**Table of band gaps for crystals of space group R-3m that contain oxygen**

The table lists the band gaps of 9 crystals of space group R-3m that contain oxygen, calculated with HSE06@PBE in GPAW. The crystal structures had previously been relaxed with PBEsol. The mean atomic mass column is obtained from the formula, not from the calculations.

```
crystal	band gap (eV)	mean atomic mass (u)
LiGaO2	5.74	27.2
LiInO2	3.88	38.4
HfSnO4	3.80	60.2
KAsO2	1.51	36.5
K2ZnS2O6	5.74	27.6
CaHgO2	3.93	68.2
LiAlO2	8.32	16.5
KSbO2	1.01	48.2
MgO2	4.70	18.8
```

- On the whole, the band gap is smaller where the mean atomic mass is higher.
- The tendency does not hold for CaHgO2 and KAsO2. Although CaHgO2 has the higher mean atomic mass of the two (68.2 u, 36.5 u), its band gap of 3.93 eV is larger than the 1.51 eV of KAsO2.
- The 3 crystals that contain lithium have a mean band gap of 5.98 eV. The others average 3.45 eV.